# Crystals of space group Pm-3m, with calculated bulk modulus and longitudinal speed of sound

Calculations with PET-OMAD-S in UPET 0.3.1 gave the bulk modulus and longitudinal speed of sound shown here. The table contains 13 crystals of space group Pm-3m. No calculation was needed for the mean atomic mass. The formula determines it.

```
crystal,mean atomic mass (u),bulk modulus (GPa),longitudinal speed of sound (km/s)
ScAl3N4,22.74,248.7,11.1
CsRb3H4,49.17,8.4,2.5
CdPb3Se4,131.24,50.9,3.2
Zr3HfCN3,63.27,235.9,7.0
Mg8GePb3,74.06,35.1,3.8
KNa3H4,14.01,18.6,5.2
La4PN3,78.58,141.1,5.7
Ta4C3N,96.73,309.1,5.9
Zr3TaC4,62.83,235.7,7.2
Ge,72.63,71.0,4.1
BaSr3Te4,113.82,34.0,3.5
Sn4Sb3As,114.38,57.8,3.6
Ba4S3O,82.69,48.6,4.3
```

A higher bulk modulus tends to go with a higher longitudinal speed of sound. The rule does not hold for every pair. CdPb3Se4 and KNa3H4 go against this tendency. CdPb3Se4 has the higher bulk modulus of the two (50.9 GPa against 18.6 GPa). Yet its longitudinal speed of sound is lower (3.2 km/s against 5.2 km/s).